Calculated volume per atom, density and minimum optical phonon frequency of crystals of space group P4/mmm

For this exercise we computed the volume per atom, density and minimum optical phonon frequency of 7 crystals of space group P4/mmm with SevenNet-0, using SevenNet, and collected the results in the following table.

| crystal | volume per atom (Å³) | density (g/cm³) | min. optical phonon at Γ (cm⁻¹) |
|---|---|---|---|
| Ca2ZrTaO6 | 13.77 | 5.40 | −154.3 |
| Ca2HfRuO6 | 13.00 | 5.82 | −135.4 |
| LaScGa2O6 | 11.44 | 6.09 | −295.6 |
| ScTaSn2O6 | 13.63 | 6.82 | −221.6 |
| GePb3Se4 | 28.55 | 7.34 | −124.0 |
| Ba4ZrHfPb2O12 | 15.74 | 7.52 | −115.1 |
| Al2CuPtRu2 | 13.82 | 10.31 | 73.2 |

There is a general tendency in the table for the minimum optical phonon frequency to increase as the volume per atom increases. Contrary to this tendency, GePb3Se4 has a larger volume per atom than Al2CuPtRu2 (28.55 Å³ against 13.82 Å³), while its minimum optical phonon frequency is lower (−124.0 cm⁻¹ against 73.2 cm⁻¹). The phonon table follows the common convention of printing imaginary frequencies as negative numbers. A structure with one or more of them is not stable in the form that was calculated.